The table lists the outward shift of the neighbours and defect formation energy of 20 point defects in crystals that contain gallium. All values were calculated with r2SCAN in the unnamed plane-wave code.

```
crystal     crystal structure                                                defect  mean outward shift of neighbours (Å)  defect formation energy (eV)
Ga2SbAs                   R3m                   As-on-Sb antisite, cell of 28 atoms                                -0.134                        -0.533
La2Al2GaAs               Imm2                   As-on-Ga antisite, cell of 30 atoms                                 0.062                        -0.216
GaAlSb2                  P3m1                   Al-on-Ga antisite, cell of 36 atoms                                 0.010                        -0.090
GaInAsP                  Pmm2                    As-on-P antisite, cell of 32 atoms                                 0.063                         0.030
Al2GaIn2P5                R3m     In-on-Al antisite (site 1 of 2), cell of 30 atoms                                 0.142                         0.696
AlGaAsN                  P3m1                   Ga-on-Al antisite, cell of 36 atoms                                 0.014                         0.737
GaNi7P2                I4/mmm           Ni vacancy (12-fold site), cell of 49 atoms                                -0.012                         0.932
Ti5Ga4               P6_3/mcm            Ga vacancy (8-fold site), cell of 35 atoms                                -0.076                         0.990
Ga4BSb2As3                R3m      B-on-Ga antisite (site 1 of 4), cell of 40 atoms                                -0.237                         1.963
Ga4Sb2AsP                  Pm      P-on-Ga antisite (site 1 of 4), cell of 32 atoms                                 0.039                         2.259
AlGa2InAs4              P-4m2  As vacancy (next to 2 Ga and 2 In), cell of 63 atoms                                -0.207                         2.930
AlGaO3                    R3c                   Ga-on-Al antisite, cell of 40 atoms                                 0.049                         3.178
Li3Al2GaO6               C2/m                   Ga-on-Al antisite, cell of 48 atoms                                 0.058                         3.206
Al2Ga4As5N                 Pm            As vacancy (site 2 of 5), cell of 23 atoms                                -0.160                         3.226
GaBO3                    R-3c                    Ga-on-B antisite, cell of 40 atoms                                 0.265                         3.295
Ga2AsP                     Pm             P vacancy (site 2 of 3), cell of 23 atoms                                -0.079                         3.563
Ga2CdO4                spinel                   Cd-on-Ga antisite, cell of 28 atoms                                 0.191                         3.978
Ga5In2P7                 Imm2                          In vacancy, cell of 27 atoms                                -0.207                         4.372
AlGa3In4N8                 Cm            Ga vacancy (site 3 of 3), cell of 31 atoms                                 0.296                         7.393
Sc3Ga2InN6                 Cm            Sc vacancy (site 2 of 3), cell of 23 atoms                                 0.127                         9.115
```

The outward shift of the neighbours and the defect formation energy are not related in any clear way here. The crystals that contain oxygen number 4. A mean outward shift of the neighbours of 0.141 Å is found for them, against -0.022 Å for the rest. At the top of the range in outward shift of the neighbours stands the Ga vacancy in AlGa3In4N8, with 0.296 Å. At the bottom stands the B-on-Ga antisite in Ga4BSb2As3, with -0.237 Å.